This table gives 10 films with (100) faces and their ionisation energy, electron affinity and minimum direct gap. All values come from LAK calculations run in VASP. Before the calculations, all structures were relaxed with PBE.

```
crystal         crystal structure    film  ionisation energy (eV)  electron affinity (eV)  minimum direct gap (eV)
Cd4HgS5(100)                I-4m2   4.2 Å                   6.176                   4.023                     2.15
NbVO5(100)                 Pmn2_1   7.4 Å                   7.389                   4.874                     2.54
Nb2O5(100)                   C2/m  19.4 Å                   6.170                   4.270                     2.33
GeO2(100)                  rutile   6.7 Å                   8.931                   6.104                     2.97
BaSeO4(100)                  Pnma   4.6 Å                   7.402                   2.700                     4.74
In5Sb3As2(100)              I-4m2   9.2 Å                   4.830                   3.924                     0.91
TiO2(100)                    C2/m  11.7 Å                   7.928                   4.595                     3.52
SiO2(100)                  Pna2_1   5.1 Å                   8.822                   2.765                     6.06
Cd3TeSeS(100)                Imm2   8.9 Å                   5.670                   4.085                     1.59
ZnSnO3(100)                  C2/m  18.9 Å                   6.372                   5.196                     1.25
```

The minimum direct gap ranges from 0.91 eV for In5Sb3As2(100) to 6.06 eV for SiO2(100). The table shows a tendency. The larger the minimum direct gap, the higher the ionisation energy, in most cases. Nb2O5(100) and ZnSnO3(100) are an exception. Nb2O5(100) has the larger minimum direct gap (2.33 eV against 1.25 eV). Yet its ionisation energy is lower, at 6.170 eV against 6.372 eV. Averaged over the 7 crystals that contain oxygen, the minimum direct gap is 3.34 eV. Averaged over the others, it is 1.55 eV.